I calculated the change in volume per atom and distance to the site's neighbours of 13 aluminium-doped crystals with PBEsol, using VASP, and put the results in the table below.

| crystal | crystal structure | defect | change in volume (%) | mean distance to neighbours (Å) |
|---|---|---|---|---|
| ZnCdO2 | R3m | Al-doped, cell of 28 atoms | -2.9 | 1.79 |
| CdO | wurtzite | Al-doped, −1% biaxial strain in the (0001) plane, cell of 36 atoms | -1.9 | 1.81 |
| SiGe5N8 | F-43m | Al-doped, cell of 28 atoms | 0.3 | 1.89 |
| Ga2InCuO4 | P-6m2 | Al-doped, cell of 32 atoms | -1.0 | 1.94 |
| In3TlN4 | P3m1 | Al-doped, cell of 32 atoms | -2.3 | 1.96 |
| GeSn3O8 | Pmmm | Al-doped, cell of 24 atoms | -2.9 | 1.96 |
| SnGeSiC | P6_3mc | Al-doped, cell of 32 atoms | 0.3 | 2.43 |
| Si4Ge | Imm2 | Al-doped, cell of 30 atoms | 0.5 | 2.43 |
| Si5GeSn2 | R3m | Al-doped, cell of 32 atoms | 0.6 | 2.46 |
| CoNi3Si8 | Pm-3m | Al-doped, cell of 24 atoms | 4.5 | 2.48 |
| NiSe | NiAs type | Al-doped, cell of 32 atoms | 1.6 | 2.55 |
| ZnCd2Te3 | I-4m2 | Al-doped, cell of 30 atoms | 1.4 | 2.70 |
| HfSi2 | Cmcm | Al-doped, cell of 30 atoms | 0.4 | 2.71 |

The distance to the site's neighbours ranges from 1.79 Å for Al-doped ZnCdO2 up to 2.71 Å for Al-doped HfSi2. In general, the change in volume per atom and the distance to the site's neighbours go up together here. Where the change in volume per atom is larger, the distance to the site's neighbours tends to be larger too.

One case that doesn't fit is Al-doped CoNi3Si8 compared with Al-doped HfSi2. The change in volume per atom of Al-doped CoNi3Si8 is 4.5 % and that of Al-doped HfSi2 is 0.4 %, but the distance to the site's neighbours of Al-doped CoNi3Si8 (2.48 Å) is smaller than the 2.71 Å of Al-doped HfSi2. Averaged over the 4 crystals that contain oxygen, the distance to the site's neighbours is 1.88 Å. For the rest it is 2.40 Å.